## Band gap and formation energy of crystals that contain hafnium

Calculated values only: band gap and formation energy of 11 crystals that contain hafnium, obtained with VASP at the MS2 level.

```
crystal,structure,band gap (eV),formation energy (eV/atom)
ZrHf3O8,P-42m,4.7,-3.672
ZrHfO4,Cmmm,3.9,-3.631
Sr2HfTiO6,C2/m,3.0,-3.456
Hf2SiSnO8,P2,4.1,-2.959
HfGeO4,I4_1/amd,4.7,-2.799
Sr2HfPbO6,C2/m,2.5,-2.732
HfGeO4,Cmmm,1.9,-2.680
Mg4HfTiSe8,P222_1,1.0,-1.270
Hf2TaC3,P-3m1,0.0,-0.895
Hf4BC3,Pm-3m,0.0,-0.826
HfMoSi,P-62m,0.0,-0.567
```

At -0.567 eV/atom, the formation energy of HfMoSi is the highest in the set, while ZrHf3O8 sits at the bottom with -3.672 eV/atom. A higher formation energy tends to come with a smaller band gap in this set. Compare HfGeO4 (I4_1/amd) with ZrHfO4. The formation energy of HfGeO4 (I4_1/amd) is -2.799 eV/atom, that of ZrHfO4 -3.631 eV/atom, and yet the band gap of HfGeO4 (I4_1/amd) (4.7 eV) is larger than that of ZrHfO4 (3.9 eV). Averaged over the 7 crystals that contain oxygen, the formation energy is -3.133 eV/atom, against -0.889 eV/atom for the rest.